Volume per atom, density of states near the Fermi level and Fermi velocity of crystals that contain selenium

Calculated values of the volume per atom, density of states near the Fermi level and Fermi velocity for 14 crystals that contain selenium are summarized below. The calculations used rev-vdW-DF2 as implemented in VASP.

| crystal | volume per atom (Å³) | DOS within 0.2 eV of the Fermi level (states/eV per atom) | mean Fermi velocity (×10⁵ m/s) |
|---|---|---|---|
| HgSe (Cmcm) | 25.12 | 0.49 | 5.70 |
| FeSe (zinc blende) | 18.07 | 0.87 | 4.06 |
| ZnGeSeS (Amm2) | 20.38 | 0.30 | 4.66 |
| WSe2 (CdI2 type) | 20.54 | 0.36 | 4.08 |
| PdTeSe (P3m1) | 22.16 | 0.46 | 5.80 |
| CuSe (wurtzite) | 20.36 | 0.76 | 4.74 |
| GaCuTeSe (I4mm) | 20.50 | 0.45 | 6.72 |
| Se2C (CdI2 type) | 16.66 | 0.62 | 5.82 |
| ZrTeSe (P3m1) | 27.60 | 0.23 | 3.92 |
| GaAgTeSe (Cm) | 23.06 | 0.44 | 6.33 |
| CuSe (P4/nmm) | 18.88 | 0.70 | 4.43 |
| InSe (I4/mmm) | 25.19 | 0.18 | 4.92 |
| WSe3 (ReO3 type) | 29.87 | 0.71 | 5.74 |
| NiSe (NiAs type) | 15.27 | 0.65 | 4.05 |

The Fermi velocity does not follow the volume per atom in any evident way here. Averaged over the 4 crystals that contain tellurium, the Fermi velocity is 5.69 ×10⁵ m/s. For the remaining crystals, the average is 4.82 ×10⁵ m/s.